### A table of effective hole mass, effective electron mass and band gap for crystals that contain cadmium

Here we look at 6 crystals that contain cadmium. Their effective hole mass, effective electron mass and band gap were calculated with GLLB-SC, using GPAW 26.7.0, and are given in the table. The structures we used were relaxed beforehand with a different method, PBE+D3(BJ).

| crystal | structure | hole mass (mₑ) | electron mass (mₑ) | band gap (eV) |
|---|---|---|---|---|
| CdPb2I6 | P3m1 | 0.85 | 0.7 | 2.951 |
| Cd2HgCl6 | C2/m | 1.73 | 0.6 | 4.464 |
| CdHgCl4 | C2/m | 1.40 | 0.5 | 4.148 |
| Cd2BrCl3 | P3m1 | 1.19 | 0.4 | 4.957 |
| CdHgBr4 | C2/m | 1.08 | 0.4 | 3.230 |
| CdPbSeS | P3m1 | 0.39 | 0.2 | 0.402 |

In general, the effective hole mass and the band gap go up together, although not in every case. This does not hold for Cd2HgCl6 and Cd2BrCl3, though: the effective hole mass of Cd2HgCl6 is larger (1.73 mₑ compared with 1.19 mₑ), yet its band gap is smaller than that of Cd2BrCl3 (4.464 eV compared with 4.957 eV). The 3 crystals that contain chlorine have a mean band gap of 4.523 eV, compared with 2.194 eV for the others.